Using Quantum ESPRESSO, the distance to the site's neighbours and change in volume per atom of 16 point defects in crystals that contain nitrogen were calculated with PBE. The results are set out in the table below.

| crystal | crystal structure | defect | mean distance to neighbours (Å) | change in volume (%) |
|---|---|---|---|---|
| ZrHfN2 | P4/mmm | V-doped, cell of 32 atoms | 2.2648 | -1.034 |
| InN | rock salt | 25% Si | 2.7790 | 53.037 |
| ZrTiN | Cmmm | Se-doped, cell of 24 atoms | 2.4417 | 5.712 |
| Ga4PN3 | P-43m | Si-doped, cell of 32 atoms | 2.3716 | 3.794 |
| Zr8C3N5 | Cmm2 | 12.5% Nb | 2.2918 | -1.569 |
| ZrTi4N5 | Immm | 25% Bi | 2.4000 | 14.462 |
| TiN | rock salt | 12.5% S | 2.3569 | 7.551 |
| Al2GaInN4 | Pm | 6.25% C | 2.0316 | 1.027 |
| Hf4C3N | R-3m | 25% Zr | 2.3537 | 0.945 |
| ScAl3N4 | Pm-3m | 25% O | 2.1411 | 4.537 |
| ScN | R-3m | 25% O, +2% biaxial strain in the (111) plane | 2.2763 | -0.667 |
| VN | WC type | 5.56% C | 2.0671 | 0.371 |
| Si3Ge3N8 | C2 | Al-doped, cell of 28 atoms | 1.8910 | 1.567 |
| TiMoN | I-4m2 | 10% C, +0.8% biaxial strain in the (001) plane | 2.1123 | 0.687 |
| ZrVCN | P3m1 | 25% P | 2.3835 | 7.273 |
| SrAgN | P4_2/mmc | S-doped, cell of 24 atoms | 2.3129 | 4.872 |

There is a tendency for distance to the site's neighbours and change in volume per atom to go together: a larger distance to the site's neighbours generally comes with a larger change in volume per atom. Compare Zr8C3N5 with 12.5% Nb with Al-doped Si3Ge3N8. The distance to the site's neighbours of Zr8C3N5 with 12.5% Nb is 2.2918 Å, that of Al-doped Si3Ge3N8 1.8910 Å, and yet the change in volume per atom of Zr8C3N5 with 12.5% Nb (-1.569 %) is smaller than that of Al-doped Si3Ge3N8 (1.567 %).